**Computed minimum direct gap, density and volume per atom for crystals of space group C2/m that contain oxygen**

Listed here are 10 crystals of space group C2/m that contain oxygen together with their minimum direct gap, density and volume per atom. All values were obtained from PBE calculations carried out in the unnamed code.

\begin{tabular}{lrrr}
\hline
crystal & minimum direct gap (eV) & density (g/cm³) & volume per atom (Å³) \\
\hline
Ga2O3 & 2.032 & 5.677 & 11.0 \\
GaInO3 & 1.492 & 6.014 & 12.8 \\
Cd3HgO4 & 0.583 & 8.656 & 14.4 \\
Cd2P2O7 & 3.384 & 4.641 & 13.0 \\
HfTiZn2O6 & 2.537 & 5.915 & 12.7 \\
ZrO2 & 4.581 & 4.523 & 15.1 \\
HfTi3O8 & 1.948 & 5.569 & 11.2 \\
Zr2N2O & 2.083 & 6.111 & 12.3 \\
LiAu7O4 & 0.376 & 11.529 & 17.4 \\
MgSiO3 & 4.760 & 3.212 & 10.4 \\
\hline
\end{tabular}

As a rule, though with some exceptions, the minimum direct gap is smaller for crystals whose density is higher. Compared with HfTi3O8, HfTiZn2O6 has a higher density (5.915 g/cm³ versus 5.569 g/cm³) but a larger minimum direct gap (2.537 eV versus 1.948 eV), contrary to the general pattern. Values of the minimum direct gap extend from 4.760 eV in the case of MgSiO3 to 0.376 eV in the case of LiAu7O4.